Crystals that contain silver and their calculated density and volume per atom

I used UPET with PET-OMAD-S to calculate the density and volume per atom of 15 crystals that contain silver, and the table lists the results. The mean atomic mass in the table is not a result of the calculations but follows from the chemical formula.

| crystal | structure | mean atomic mass (u) | density (g/cm³) | volume per atom (Å³) |
|---|---|---|---|---|
| InAg2Au | P3m1 | 132 | 12.07 | 18.145 |
| GaAgPtRu | F-43m | 118 | 13.45 | 14.625 |
| AlAg2Ir2As | P4mm | 117 | 11.71 | 16.596 |
| AgRu | R-3m | 104 | 11.69 | 14.835 |
| NiAgSn2 | P-3m1 | 101 | 8.68 | 19.319 |
| GaAgTeSe | Cc | 96 | 5.90 | 27.015 |
| AgBiS2 | R-3m | 95 | 7.45 | 21.236 |
| CuAg | P4/nmm | 86 | 10.16 | 14.014 |
| Ag2BrCl | P4/mmm | 83 | 6.37 | 21.562 |
| Ag6ICl5 | Cmmm | 79 | 6.14 | 21.434 |
| KAgBr2 | P4/mmm | 77 | 4.57 | 27.895 |
| AlAg | P3m1 | 67 | 6.87 | 16.287 |
| LiTa2AgS6 | Cmmm | 67 | 5.64 | 19.682 |
| ScAgS2 | R3m | 54 | 4.50 | 20.018 |
| BeAg2SiS4 | I-4 | 48 | 4.26 | 18.566 |

As a tendency, the density and the volume per atom run in opposite directions: the crystals whose density is higher mostly have a volume per atom that is smaller. The tendency does not hold for Ag2BrCl and BeAg2SiS4. The density is 6.37 g/cm³ for Ag2BrCl and 4.26 g/cm³ for BeAg2SiS4, so it is higher for Ag2BrCl, whereas the volume per atom of Ag2BrCl (21.562 Å³) is larger than that of BeAg2SiS4 (18.566 Å³). The mean atomic mass of Ag2BrCl is 83 u, and that of BeAg2SiS4 is 48 u. This difference in mass explains why Ag2BrCl is denser than BeAg2SiS4 although each of its atoms occupies more volume. Although the density is almost equal for KAgBr2 (4.57 g/cm³) and ScAgS2 (4.50 g/cm³), the volume per atom is 27.895 Å³ for KAgBr2 and 20.018 Å³ for ScAgS2.